# Volume per atom and density of states near the Fermi level for crystals of space group P3m1

For 9 crystals of space group P3m1 I ran r2SCAN+rVV10 calculations in VASP 6.6.1. The table gives the resulting volume per atom and density of states near the Fermi level.

```
crystal      volume per atom (Å³)  DOS within 0.2 eV of the Fermi level (states/eV per atom)
Ga3SbAsP                     23.6                                                      0.013
ZrWSe4                       23.3                                                      0.303
ZrWSe2S2                     21.9                                                      0.289
HfMoTeS3                     21.4                                                      0.452
TaW2Se4S2                    20.3                                                      0.437
Si2Ge2SnC                    18.2                                                      0.234
Zr3CoNi2Si3                  16.4                                                      0.540
ZrSi3Ge2C2                   15.1                                                      0.251
Ga3InAsN3                    14.9                                                      0.071
```

Ga3SbAsP has the largest volume per atom in the table, 23.6 Å³. Ga3InAsN3 has the smallest, 14.9 Å³. The density of states near the Fermi level and the volume per atom show no clear connection here.